What we had here were 21 crystals that contain phosphorus, and for each of them we calculated the Poisson's ratio, transverse speed of sound, density and bulk modulus with PBEsol, using GPAW.

| crystal | structure | Poisson's ratio | transverse speed of sound (km/s) | density (g/cm³) | bulk modulus (GPa) |
|---|---|---|---|---|---|
| MgSiP2 | I-42d | 0.315 | 3.73 | 2.285 | 75.32 |
| Al3P2N | P3m1 | 0.298 | 4.31 | 2.570 | 102.45 |
| Ca4P2O | I4/mmm | 0.215 | 4.18 | 2.663 | 66.26 |
| YPS4 | I-4 | 0.265 | 2.32 | 3.123 | 29.92 |
| BaPCl | Cc | 0.349 | 1.75 | 3.796 | 34.48 |
| Sc4AsP3 | Pm-3m | 0.239 | 4.06 | 3.893 | 101.54 |
| Al4As3P | Pm-3m | 0.346 | 2.74 | 4.286 | 93.48 |
| AlIn3P4 | P-43m | 0.291 | 2.86 | 4.291 | 72.58 |
| Cd2SiGeP4 | I-4 | 0.288 | 2.99 | 4.331 | 78.81 |
| Li4Zn4As3P | P-43m | 0.206 | 3.19 | 4.552 | 63.30 |
| Y4P2Se3 | P-6m2 | 0.361 | 2.02 | 4.674 | 62.32 |
| LiZnPTe4 | I-4 | 0.322 | 1.29 | 4.833 | 19.70 |
| CaCd2P2 | P-3m1 | 0.253 | 2.75 | 5.018 | 64.20 |
| FeP2 | Pnnm | 0.178 | 5.59 | 5.253 | 200.32 |
| AlTlAsP | P3m1 | 0.298 | 2.29 | 5.639 | 63.38 |
| InP | rock salt | 0.297 | 2.61 | 5.966 | 85.74 |
| Ag6AsPSe8 | Pm | 0.400 | 1.28 | 6.063 | 45.76 |
| BaPd2P2 | I4/mmm | 0.295 | 2.63 | 7.413 | 107.62 |
| RuAsP | Pmn2_1 | 0.220 | 4.16 | 7.425 | 187.01 |
| Ba2BiPO6 | Fm-3m | 0.288 | 3.14 | 7.516 | 150.11 |
| LuCoCuP2 | I-4m2 | 0.286 | 3.02 | 8.840 | 160.86 |

Of all the crystals, Ag6AsPSe8 had the highest Poisson's ratio, 0.400, and FeP2 had the lowest Poisson's ratio, 0.178. As a tendency rather than a strict rule, the crystals with the higher transverse speeds of sound had the lower Poisson's ratios. MgSiP2 and YPS4 were among the cases that broke the trend. With 3.73 km/s, MgSiP2 had a transverse speed of sound that was higher than the 2.32 km/s of YPS4, and still its Poisson's ratio of 0.315 was higher than the 0.265 of YPS4. Another case like that was Al3P2N versus CaCd2P2. The transverse speed of sound of Al3P2N came out at 4.31 km/s and that of CaCd2P2 at 2.75 km/s, so Al3P2N was ahead there, but the Poisson's ratio of Al3P2N was higher at 0.298, compared with 0.253 for CaCd2P2.